# Results for point defects in crystals that contain copper: maximum gap near the Fermi level and maximum atomic spin moment

This table holds calculated maximum gap near the Fermi level and maximum atomic spin moment for 11 point defects in crystals that contain copper. The calculations were done in GPAW at the PBEsol level.

```
crystal,crystal structure,defect,max. gap near the Fermi level (eV),max. spin moment of an atom (μB)
CuBr,zinc blende,"Ni-doped, cell of 32 atoms",0.231,0.730
CuCrO2,C2/m,"O interstitial, cell of 33 atoms",0.581,2.585
AlCuSe2,I-42d,"Cu-on-Al antisite, cell of 32 atoms",0.916,0.001
AlCuCl4,P-42c,"Si-doped, cell of 24 atoms",1.373,0.228
YCuO2,R-3m,25% Cd,1.389,0.123
NaCuO,I4/mmm,"Cu vacancy, cell of 35 atoms",1.389,0.160
AlCuO2,R-3m,"Cu-on-Al antisite, +0.8% biaxial strain in the (0001) plane, cell of 28 atoms",1.682,0.764
Na2CuF4,P2_1/c,"F vacancy (3-fold site), cell of 27 atoms",1.812,0.647
Ba2ScCuO4,P4/mmm,"Cu vacancy, cell of 31 atoms",2.277,0.189
Ba2CuClO2,R-3m,"Cu vacancy, cell of 23 atoms",2.531,0.153
CuSnF6,P-1,"Cu vacancy, cell of 31 atoms",2.889,1.039
```

Of the crystals in the table, the O interstitial in CuCrO2 has the largest maximum atomic spin moment (2.585 μB) and the Cu-on-Al antisite in AlCuSe2 the smallest (0.001 μB). For this set of crystals, the maximum gap near the Fermi level and the maximum atomic spin moment appear to vary independently of each other.